# Elastic constant C12 and density of crystals of space group P4_2/nmc from calculation

For 9 crystals of space group P4_2/nmc, the elastic constant C12 and density given in the table were obtained from r2SCAN+D3(BJ) calculations performed with the unnamed code.

```
crystal  C12 (GPa)  density (g/cm³)
CuI2         15.13            5.488
SnTe2         9.58            5.651
HgI2          4.50            6.151
SnS2          3.53            3.910
CdI2          3.38            4.920
MgI2          1.74            3.832
ZnI2          1.32            4.893
GeS2         -3.05            3.413
SiS2         -8.78            2.456
```

A higher elastic constant C12 is mostly found in crystals whose density is also higher. Not all pairs follow the trend. For HgI2, the density is higher than for CuI2 (6.151 g/cm³ against 5.488 g/cm³), while the elastic constant C12 of HgI2 (4.50 GPa) is lower than that of CuI2 (15.13 GPa). The elastic constant C12 ranges from -8.78 GPa for SiS2 to 15.13 GPa for CuI2.